For 17 point defects in crystals that contain barium, the substitution energy and gap between filled and empty levels were calculated with r2SCAN, using GPAW. The results are given in the following table.

| crystal | crystal structure | defect | substitution energy (eV) | gap between filled and empty levels (eV) |
|---|---|---|---|---|
| Ba2SiTe4 | P2_1/m | La-doped, cell of 28 atoms | 1.209 | 0.000 |
| BaMg2P2 | P-3m1 | Cu-doped, cell of 30 atoms | 2.391 | 0.000 |
| BaMoO4 | I4_1/a | Na-doped, cell of 24 atoms | 6.264 | 0.000 |
| Ba2MgWO6 | Fm-3m | Cu-doped, cell of 40 atoms | 5.319 | 0.000 |
| Ba2TiSnO6 | Fm-3m | Bi-doped, cell of 40 atoms | 3.224 | 0.000 |
| K3BaSe2Cl | P4/mmm | Te-doped, cell of 28 atoms | 3.059 | 0.000 |
| CsBa2PI2 | P-6m2 | S-doped, cell of 24 atoms | 0.963 | 0.000 |
| Ba3Si4 | P4_2/mnm | La-doped, cell of 28 atoms | −0.519 | 0.000 |
| BaSi2 | P4_332 | Sr-doped, cell of 24 atoms | 0.023 | 0.094 |
| Ba2SrTi3O9 | Amm2 | Fe-doped, cell of 30 atoms | 6.392 | 0.641 |
| Ba6Ni5O15 | R32 | Pt-doped, cell of 26 atoms | 0.734 | 0.680 |
| BaCuSi2P3 | P2_1/m | Sr-doped, cell of 42 atoms | 0.399 | 0.763 |
| Ba2ZnGe2O7 | P-42_1m | Sb-doped, cell of 24 atoms | 2.483 | 0.919 |
| BaBr2 | Pnma | Se-doped, cell of 24 atoms | 2.637 | 1.082 |
| BaWO4 | I4_1/a | Cl-doped, cell of 24 atoms | 3.225 | 1.358 |
| BaS2 | C2/c | Se-doped, cell of 24 atoms | 0.170 | 1.790 |
| Ba2ZrHfO6 | P4/mmm | Ca-doped, cell of 30 atoms | 0.778 | 3.972 |

Within this set, the substitution energy gives no clear indication of the gap between filled and empty levels.

The defects considered carry no charge, and the pure elements serve as the reference for added or removed atoms.